Distance to the site's neighbours and change in volume per atom of point defects in crystals that contain cadmium

This table gives distance to the site's neighbours and change in volume per atom for 7 point defects in crystals that contain cadmium. The values are not measured. They were calculated with PBEsol, using SIESTA.

| crystal | crystal structure | defect | mean distance to neighbours (Å) | change in volume (%) |
|---|---|---|---|---|
| CdO | wurtzite | Al-doped, −1% biaxial strain in the (0001) plane, cell of 36 atoms | 1.8226 | -2.4 |
| ZrCdSb2 | P3m1 | 16.7% Cu | 2.6938 | -2.2 |
| CdHg6Te5Se2 | R3m | 6.67% Sb | 2.7239 | -0.3 |
| Zn2CdO3 | R3 | 4.17% N | 1.9476 | -0.1 |
| Mg4CdO5 | I-4m2 | 10% N | 2.0639 | 1.4 |
| CdS | zinc blende | Br-doped, cell of 32 atoms | 2.8460 | 2.7 |
| Cd2TeSe | Pmn2_1 | 25% I | 3.0173 | 3.3 |

When the crystals are compared by distance to the site's neighbours, those with a larger distance to the site's neighbours mostly also have a larger change in volume per atom. The tendency does not hold for ZrCdSb2 with 16.7% Cu and Zn2CdO3 with 4.17% N. For ZrCdSb2 with 16.7% Cu, the distance to the site's neighbours is 2.6938 Å and the change in volume per atom is -2.2 %. For Zn2CdO3 with 4.17% N, they are 1.9476 Å and -0.1 %. So ZrCdSb2 with 16.7% Cu has the larger distance to the site's neighbours but the smaller change in volume per atom.